For 10 crystals that contain nickel, the shear modulus, transverse speed of sound, longitudinal speed of sound and bulk modulus have been calculated with PET-OMat-S, using UPET 0.3.1. The results are collected in the table below.

```
crystal,shear modulus (GPa),transverse speed of sound (km/s),longitudinal speed of sound (km/s),bulk modulus (GPa)
CdNiSe2 (R3m),8,1.200,3.4,56
InNi3AgBi (P3m1),25,1.551,3.6,106
Ni7PtSi3Ge (Pm),41,2.131,5.0,167
Ni3PtSiGe (P3m1),49,2.143,4.9,193
CoNiPt2 (Cm),81,2.264,4.3,186
CoNiPt2 (Pmmm),94,2.442,4.5,189
CoNi2Cu4Ir (Pm),70,2.530,4.9,170
Al2Ni3Cu3 (Pmm2),58,2.791,5.6,159
MnCoNi6 (P4/mmm),91,3.229,5.9,181
NiRu2 (Immm),128,3.380,6.1,251
```

Among all entries, the longitudinal speed of sound is highest for NiRu2, with 6.1 km/s, and lowest for CdNiSe2, with 3.4 km/s. A higher longitudinal speed of sound is, for the most part, accompanied by a higher transverse speed of sound. Ni7PtSi3Ge and CoNiPt2 (Pmmm) form an exception: the higher longitudinal speed of sound belongs to Ni7PtSi3Ge (5.0 km/s, compared with 4.5 km/s), whereas its transverse speed of sound (2.131 km/s) is lower than that of CoNiPt2 (Pmmm) (2.442 km/s). These calculations leave open whether all of the crystals can actually be made, and some of them have so far existed only on paper.